Computed mean nearest-neighbour distance, surface energy and band gap of films with (11-20) faces

For 14 films with (11-20) faces I ran PBEsol calculations in Quantum ESPRESSO. The table gives the resulting mean nearest-neighbour distance, surface energy and band gap.

| crystal | crystal structure | film | mean nearest-neighbour distance (Å) | surface energy (J/m²) | band gap (eV) |
|---|---|---|---|---|---|
| Cd2SeS(11-20) | R-3m | 5.9 Å | 2.689 | 0.743 | 0.00 |
| TaCu(11-20) | R-3m | 8.3 Å | 2.586 | 2.189 | 0.00 |
| WMo6(11-20) | R-3 | 5.9 Å | 2.584 | 3.419 | 0.00 |
| PtRu(11-20) | WC type | 6.8 Å | 2.575 | 2.754 | 0.00 |
| ZnCd3Se4(11-20) | P3m1 | 6.3 Å | 2.518 | 0.313 | 1.83 |
| Cd5Se2S3(11-20) | R3m | 4.2 Å | 2.475 | 0.320 | 1.99 |
| CaCuP(11-20) | P6_3/mmc | 6.0 Å | 2.435 | 1.319 | 0.50 |
| NiCuRu2(11-20) | R-3m | 3.9 Å | 2.419 | 2.794 | 0.00 |
| Nb2PC(11-20) | P6_3/mmc | 4.9 Å | 2.225 | 2.663 | 0.00 |
| Ti2AlN(11-20) | P6_3/mmc | 7.4 Å | 2.186 | 2.505 | 0.00 |
| Nb2CN(11-20) | P-6m2 | 8.9 Å | 2.138 | 2.999 | 0.00 |
| TaMoCN(11-20) | P-6m2 | 4.4 Å | 2.066 | 3.058 | 0.00 |
| MgTiBi2O6(11-20) | R-3 | 8.5 Å | 2.000 | 0.972 | 1.65 |
| NbVN2(11-20) | P3m1 | 9.2 Å | 1.882 | 1.702 | 0.00 |

A higher surface energy tends to go with a smaller band gap, though not in every case. CaCuP(11-20) and Cd2SeS(11-20) go against this. CaCuP(11-20) has the higher surface energy (1.319 J/m² against 0.743 J/m²), yet its band gap is larger: 0.50 eV against 0.00 eV.

WMo6(11-20) has the highest surface energy in the table, 3.419 J/m². ZnCd3Se4(11-20) has the lowest, 0.313 J/m². I split the table: 3 crystals contain selenium, with a mean surface energy of 0.459 J/m². The rest have a mean of 2.398 J/m².